Table of maximum zone-centre phonon frequency without LO shift and lattice parameter a, crystals of space group P-6m2 that contain germanium

Calculations with r2SCAN in the unnamed code gave the maximum zone-centre phonon frequency without LO shift and lattice parameter a shown here. The set covers 9 crystals of space group P-6m2 that contain germanium.

```
crystal   max. phonon at Γ, no LO shift (cm⁻¹)  a (Å)
BaAlGe                                   341.9  4.352
HfGeN2                                   588.6  3.149
EuAlGe                                   368.4  4.260
CaAlGe                                   380.1  4.230
Cr3Ge2                                   378.1  4.048
La3ScGe3                                 248.8  4.662
SiGe                                     470.7  3.907
Ge3Sn                                    278.7  4.164
SrAlGe                                   359.2  4.297
```

In most cases, where the maximum zone-centre phonon frequency without LO shift is higher, the lattice parameter a is smaller. The trend fails for EuAlGe against Ge3Sn. Maximum zone-centre phonon frequency without LO shift: 368.4 cm⁻¹ and 278.7 cm⁻¹. Lattice parameter a: 4.260 Å and 4.164 Å. The lattice parameter a of EuAlGe is larger despite the higher maximum zone-centre phonon frequency without LO shift. The maximum zone-centre phonon frequency without LO shift is highest for HfGeN2 and lowest for La3ScGe3. The two values are 588.6 cm⁻¹ and 248.8 cm⁻¹.